Effective hole mass and formation energy for a set of crystals of space group I4/mmm that contain iodine

For 9 crystals of space group I4/mmm that contain iodine I computed effective hole mass and formation energy at the PBEsol level in GPAW. The table gives the values.

```json
[
  {"crystal": "Ag3IBr2", "hole mass (mₑ)": 0.37, "formation energy (eV/atom)": -0.346},
  {"crystal": "Mg4CI4", "hole mass (mₑ)": 0.51, "formation energy (eV/atom)": -0.422},
  {"crystal": "CsAuI3", "hole mass (mₑ)": 0.13, "formation energy (eV/atom)": -0.909},
  {"crystal": "CsAuI2Cl", "hole mass (mₑ)": 0.13, "formation energy (eV/atom)": -0.974},
  {"crystal": "Rb2CdI4", "hole mass (mₑ)": 1.38, "formation energy (eV/atom)": -1.255},
  {"crystal": "Li3ICl2", "hole mass (mₑ)": 0.61, "formation energy (eV/atom)": -1.662},
  {"crystal": "Ba2NiI2Cl4", "hole mass (mₑ)": 0.81, "formation energy (eV/atom)": -1.692},
  {"crystal": "Cs2RbI3", "hole mass (mₑ)": 1.16, "formation energy (eV/atom)": -1.695},
  {"crystal": "Ba2MgI2Cl4", "hole mass (mₑ)": 1.27, "formation energy (eV/atom)": -2.090}
]
```

- On the whole, a higher formation energy goes with a smaller effective hole mass in this table.
- Mg4CI4 and CsAuI2Cl are an exception. Mg4CI4 has the higher formation energy (−0.422 eV/atom against −0.974 eV/atom). Yet its effective hole mass is larger, at 0.51 mₑ against 0.13 mₑ.
- Likewise, Rb2CdI4 does not follow the tendency when compared with Ba2NiI2Cl4. With −1.255 eV/atom it has the higher formation energy (against −1.692 eV/atom for Ba2NiI2Cl4), while its effective hole mass is larger than that of Ba2NiI2Cl4, at 1.38 mₑ versus 0.81 mₑ.
- With formation energies of −1.662 eV/atom and −1.695 eV/atom, Li3ICl2 and Cs2RbI3 are nearly alike in this respect, but not in effective hole mass, which is 0.61 mₑ and 1.16 mₑ.